**Crystals of three elements compared by densities of states near the Fermi level**

Using PySCF and PBE, I worked out the densities of states near the Fermi level of 9 crystals of three elements. The results are gathered in the table. All structures were first relaxed with LDA, and the calculations start from those. The mean atomic mass is not a result of the calculations. I read it off the formula.

| crystal | DOS within 0.2 eV of the Fermi level (states/eV per atom) | mean atomic mass (u) |
|---|---|---|
| ZrNbO4 (P-4m2) | 0.641 | 41.35 |
| Al4CuRu (Cmmm) | 0.309 | 45.42 |
| SiGe2C (R3m) | 0.131 | 46.34 |
| Ga3InN4 (Pm-3m) | 0.064 | 47.50 |
| WMoSi4 (C2/m) | 0.080 | 65.36 |
| SiGe2Sn (P3m1) | 0.047 | 73.01 |
| CaCdSn (P-62m) | 0.121 | 90.40 |
| InBi3N4 (Pm-3m) | 0.186 | 99.72 |
| SnPbBi2 (R3m) | 0.521 | 185.97 |

Here the density of states near the Fermi level and the mean atomic mass appear to go their own ways. Averaging the density of states near the Fermi level gives 0.086 states/eV per atom for the 3 crystals that contain silicon and 0.307 states/eV per atom for all the others.